### Calculated effective hole mass, density, effective electron mass and minimum direct gap for crystals that contain tin

The table lists effective hole mass, density, effective electron mass and minimum direct gap for 17 crystals that contain tin. All values were calculated with PBEsol in VASP 6.6.1.

```
crystal,hole mass (mₑ),density (g/cm³),electron mass (mₑ),minimum direct gap (eV)
Si3SnO8 (C2/m),1.30,5.2,0.367,3.3
ZnSi2SnO7 (C2),1.89,4.7,0.378,3.2
ZrHfSnPb3O9 (P3m1),0.91,9.0,0.353,3.0
HfTiSiSnO8 (I-4m2),1.41,6.1,2.156,2.8
ZrTi2SnO8 (Pmm2),1.11,5.7,0.939,2.3
Sn2Sb2O7 (Fd-3m),2.54,6.8,0.384,2.2
Li2Sn2O5 (Ccc2),3.37,4.0,0.414,1.9
TiGe2SnO6 (P4/mmm),1.32,5.6,0.276,1.9
MgAl2SnO6 (R32),0.65,5.1,0.308,1.6
TaCoSn (half-Heusler),1.22,11.7,1.202,1.5
SnSeS (I2_12_12_1),0.44,4.4,0.216,1.4
SiSn3O8 (P2/m),1.57,6.4,0.220,1.4
LaNbSn2O6 (Fm-3m),0.45,6.0,0.257,1.2
CaSnS2 (R-3m),0.29,3.9,0.258,1.1
ZrSnC2 (P-4m2),0.56,6.0,0.307,0.6
CsTlSn2Cl6 (P4/mmm),0.06,4.0,0.138,0.5
CdSnP2 (I-42d),0.09,4.8,0.038,0.4
```

In this table, a larger minimum direct gap tends to go with a larger effective electron mass. The tendency has exceptions. The tendency does not hold for every pair. For ZrHfSnPb3O9, the minimum direct gap is larger than for TaCoSn (3.0 eV and 1.5 eV), but the effective electron mass is smaller (0.353 mₑ and 1.202 mₑ).

Another exception is Si3SnO8 compared with ZrTi2SnO8. Si3SnO8 has the larger minimum direct gap, at 3.3 eV against 2.3 eV. Its effective electron mass is nonetheless smaller, at 0.367 mₑ against 0.939 mₑ. The minimum direct gap ranges from 0.4 eV for CdSnP2 to 3.3 eV for Si3SnO8.

These calculations do not show whether all of the crystals can be made. Some of them exist only on paper.